The formation energy and band gap given below for 11 crystals of space group Pm that contain oxygen were obtained from PBEsol calculations performed with GPAW 26.7.0.

```
crystal	formation energy (eV/atom)	band gap (eV)
LaY3Sc4O12	-3.63	4.287
MgGeO2	-1.76	1.756
MgCd3Sn2O8	-1.61	0.939
CrSnO5	-1.41	0.506
CuSiH2O4	-1.52	0.460
Zn3CdO4	-1.33	0.248
Ti3VO6	-2.75	0.000
TiV2WO8	-2.47	0.000
Ta2NbPO2	-1.27	0.000
HfTiV2O8	-2.70	0.000
VMnS2O2	-1.24	0.000
```

Of the crystals listed, 4 contain vanadium. Their band gap averages 0.000 eV, whereas the remaining crystals average 1.171 eV. Within this set, the formation energy shows no systematic dependence on the band gap.